## Crystals of space group Cmme: Poisson's ratio, shear modulus, volume per atom and Debye temperature

The following 9 crystals of space group Cmme were calculated with PET-MAD-S 1.6 in UPET 0.3.1, and the table gives their Poisson's ratio, shear modulus, volume per atom and Debye temperature.

| crystal | Poisson's ratio | shear modulus (GPa) | volume per atom (Å³) | elastic Debye temperature (K) |
|---|---|---|---|---|
| WMoSi4 | 0.1540 | 176.4 | 13.30 | 642.0 |
| VMoGe4 | 0.1561 | 132.5 | 14.67 | 535.6 |
| WSiGe | 0.1787 | 154.2 | 14.20 | 504.9 |
| TaWMo4 | 0.2761 | 97.1 | 16.13 | 360.9 |
| SnBi2Se4 | 0.2837 | 24.4 | 29.28 | 202.5 |
| NbMo | 0.3245 | 58.3 | 16.89 | 325.9 |
| TiAl4Cu | 0.3858 | 23.4 | 15.97 | 331.8 |
| Al4CuW | 0.4004 | 21.4 | 16.11 | 250.0 |
| ZrAl4Cu | 0.4037 | 18.6 | 17.23 | 274.2 |

The largest volume per atom in the table belongs to SnBi2Se4 (29.28 Å³), the smallest to WMoSi4 (13.30 Å³). In general, the Debye temperature is lower where the volume per atom is larger. The relation is a tendency, not a rule. A counterexample is NbMo against Al4CuW: its volume per atom is larger (16.89 Å³ against 16.11 Å³), but its Debye temperature of 325.9 K is higher than the 250.0 K of Al4CuW.